# A table of minimum optical phonon frequency and elastic constant C33 for crystals of space group P6_3/mmc that contain sulfur

In this example, SevenNet and SevenNet-0 were used to calculate the minimum optical phonon frequency and elastic constant C33 for 6 crystals of space group P6_3/mmc that contain sulfur, and the results are collected in the table below.

```
crystal  min. optical phonon at Γ (cm⁻¹)  C33 (GPa)
CuInS2                                15        201
AlInS3                                50        133
GaInS3                               −82         93
AlAuS2                                34        249
KLiS2                                −46         54
BaZrS3                               −54         97
```

Among these crystals, AlInS3 has the highest minimum optical phonon frequency (50 cm⁻¹). The lowest value, −82 cm⁻¹, is found for GaInS3. As a general pattern, the minimum optical phonon frequency tends to be higher where the elastic constant C33 is higher. Some crystals may not follow it. Not every pair follows it. Compare CuInS2 and AlInS3: the elastic constant C33 of CuInS2 is 201 GPa, that of AlInS3 is 133 GPa, but for the minimum optical phonon frequency we find 15 cm⁻¹ for CuInS2 and 50 cm⁻¹ for AlInS3, so the minimum optical phonon frequency of CuInS2 is lower.

As a beginner, you may be surprised to see negative phonon frequencies in this table. They are how imaginary frequencies are written, and they show that the structure is not stable in this form.